Crystals that contain cobalt: mean nearest-neighbour distance, maximum atomic spin moment and formation energy

We calculated the mean nearest-neighbour distance, maximum atomic spin moment and formation energy of 14 crystals that contain cobalt. The method was PBEsol, and the program was VASP 6.6.1.

| crystal | mean nearest-neighbour distance (Å) | max. spin moment of an atom (μB) | formation energy (eV/atom) |
|---|---|---|---|
| Co3Ag3Sb2 (P4mm) | 2.629 | 1.561 | 0.149 |
| FeCo2Ni2Pd3 (Pm) | 2.514 | 2.871 | 0.029 |
| Co2Ni3PdRu2 (Pmm2) | 2.508 | 1.381 | 0.196 |
| CoRhMo6 (Pm-3) | 2.489 | 0.986 | 0.030 |
| In2Fe4Co (R-3m) | 2.452 | 2.424 | 0.119 |
| CoNi2Pd (P-6m2) | 2.451 | 1.776 | 0.067 |
| Co8Sb3As (P4mm) | 2.445 | 1.135 | 0.013 |
| FeCo2Ni5 (Pm) | 2.440 | 2.575 | -0.016 |
| CoNi2Cu (P-6m2) | 2.438 | 1.687 | 0.022 |
| Nb3Co3SiGe2 (P-6) | 2.436 | 0.072 | -0.545 |
| Co2NiPd (Pmmm) | 2.415 | 1.758 | 0.063 |
| Al5CoNi2Ru (Pmm2) | 2.398 | 0.982 | -0.196 |
| Co2NiSi (Heusler) | 2.376 | 0.804 | -0.353 |
| ZrHfCo2Ni2Si4 (C222) | 2.360 | 0.324 | -0.844 |

The formation energy ranges from -0.844 eV/atom for ZrHfCo2Ni2Si4 to 0.196 eV/atom for Co2Ni3PdRu2. Crystals with a higher formation energy mostly have a larger mean nearest-neighbour distance as well. There are exceptions. Among the departures from this tendency is Co2NiPd. Its formation energy of 0.063 eV/atom exceeds the 0.013 eV/atom of Co8Sb3As, whereas its mean nearest-neighbour distance (2.415 Å) is smaller than the 2.445 Å found for Co8Sb3As.